For 11 crystals of two elements, mean nearest-neighbour distance and elastic constant C11 were computed with SevenNet-0, using SevenNet, and are collected below. For reference, the mean atomic mass is read off the formula rather than calculated.

| crystal | structure | mean nearest-neighbour distance (Å) | C11 (GPa) | mean atomic mass (u) |
|---|---|---|---|---|
| IrO2 | Pa-3 | 2.0190 | 398.67 | 74.7 |
| Mn4N | Pm-3m | 2.0273 | 350.74 | 46.8 |
| CoSi | P2_13 | 2.3142 | 337.49 | 43.5 |
| CoCu7 | P-6m2 | 2.3688 | 178.22 | 63.0 |
| RhTe | NiAs type | 2.7516 | 137.80 | 115.3 |
| FePd | CsCl type | 2.6450 | 126.62 | 81.1 |
| ZnS | zinc blende | 2.3604 | 98.60 | 48.7 |
| Pt2Sb3 | P6_3/mmc | 2.7787 | 62.29 | 151.1 |
| PbBi | P4/mmm | 3.4915 | 56.53 | 208.1 |
| Pb2Bi | P6/mmm | 3.3308 | 46.58 | 207.8 |
| InBi2 | P6/mmm | 3.2985 | 43.71 | 177.6 |

There is a general tendency for a larger mean nearest-neighbour distance to come with a lower elastic constant C11. An exception is RhTe against ZnS. Its mean nearest-neighbour distance is larger (2.7516 Å against 2.3604 Å), yet its elastic constant C11 is higher (137.80 GPa against 98.60 GPa).